Each row gives one of 7 point defects in crystals that contain oxygen, with the distance to the site's neighbours and change in volume per atom calculated with PET-MAD-S 1.6 in UPET 0.3.1.

\begin{tabular}{lrrrr}
\hline
crystal & crystal structure & defect & mean distance to neighbours (Å) & change in volume (\%) \\
\hline
LaTaO4 & Cmc2\_1 & 12.5\% Se & 2.69 & 11.2 \\
IrO2 & rutile & Zn-doped, cell of 24 atoms & 2.03 & 0.1 \\
LiInO & P4/mmm & 25\% Mg, −1.5\% biaxial strain in the (001) plane & 2.05 & 3.2 \\
MgAl2O4 & Cmcm & 2.5\% S & 2.20 & 2.9 \\
LuNbSi2O8 & I-4m2 & In-doped, cell of 48 atoms & 1.98 & 3.0 \\
BaSrTiNbO6 & F-43m & K-doped, cell of 40 atoms & 2.89 & -0.3 \\
InAgO2 & R-3m & Mg-doped, cell of 28 atoms & 1.92 & -0.2 \\
\hline
\end{tabular}

The change in volume per atom ranges from -0.3 % for K-doped BaSrTiNbO6 to 11.2 % for LaTaO4 with 12.5% Se. Across these crystals, the change in volume per atom gives no clear guide to the distance to the site's neighbours.